The table below lists the lattice parameter a and minimum optical phonon frequency of 6 crystals of the ReO3 type, as calculated with PBE in VASP.

```
crystal   a (Å)  min. optical phonon at Γ (cm⁻¹)
YF3      4.3758                            96.47
LaF3     4.6843                            74.75
OsO3     3.7747                           308.15
AlCl3    4.6870                           -48.35
ScF3     4.0698                           130.61
LuF3     4.2492                           110.42
```

- At the extremes of the table are OsO3, whose minimum optical phonon frequency of 308.15 cm⁻¹ is the highest minimum optical phonon frequency listed, and AlCl3, whose minimum optical phonon frequency of -48.35 cm⁻¹ is the lowest minimum optical phonon frequency.
- Without exception, the order of the crystals by lattice parameter a is the reverse of their order by minimum optical phonon frequency.
- In the series ScF3 130.61 cm⁻¹, YF3 96.47 cm⁻¹, LaF3 74.75 cm⁻¹, a single element is replaced by the next one down its group, and the minimum optical phonon frequency falls at each step.

By the usual convention, imaginary phonon frequencies appear in the table as negative numbers. Any such entry signals that the structure is unstable in this arrangement.